### Crystals of space group P3m1: calculated density of states near the Fermi level, formation energy, volume per atom and density

Using VASP with rev-vdW-DF2, I calculated the density of states near the Fermi level, formation energy, volume per atom and density of 13 crystals of space group P3m1, as listed below.

```
crystal	DOS within 0.2 eV of the Fermi level (states/eV per atom)	formation energy (eV/atom)	volume per atom (Å³)	density (g/cm³)
InGe2BiTe5	0.32	-0.17	30.2	6.8
MgGe2SnTe5	0.63	-0.24	28.5	6.0
SnPbSe3	0.25	-0.37	27.5	6.8
CdPbAsCl	0.24	-0.22	27.5	6.5
NbReTe4	0.74	-0.05	25.9	8.4
PtMo2Te4Se2	0.46	-0.19	24.3	8.0
TaWTe3S	0.74	-0.32	24.0	9.0
TaWTe2Se2	0.54	-0.42	23.7	9.1
NbWTe2Se2	0.57	-0.45	23.6	8.1
ZrWSnS6	0.23	-0.89	20.9	5.2
MoSnS4	0.23	-0.53	20.4	4.6
Cr2PI	0.75	0.13	19.9	5.5
GePbCS	0.50	0.40	19.0	7.1
```

InGe2BiTe5 had the largest volume per atom in the table (30.2 Å³), and GePbCS had the smallest volume per atom (19.0 Å³). I could not see any clear link between the volume per atom and the density in these results. The density in g/cm³ equals 1.6605 times the mean atomic mass (in u) divided by the volume per atom (in Å³). Taking only the 4 crystals that contain sulfur, I got a mean volume per atom of 21.1 Å³. The others gave a mean of 25.7 Å³.

Calculations of this kind did not show whether all of these crystals can be made, and some of them exist only on paper.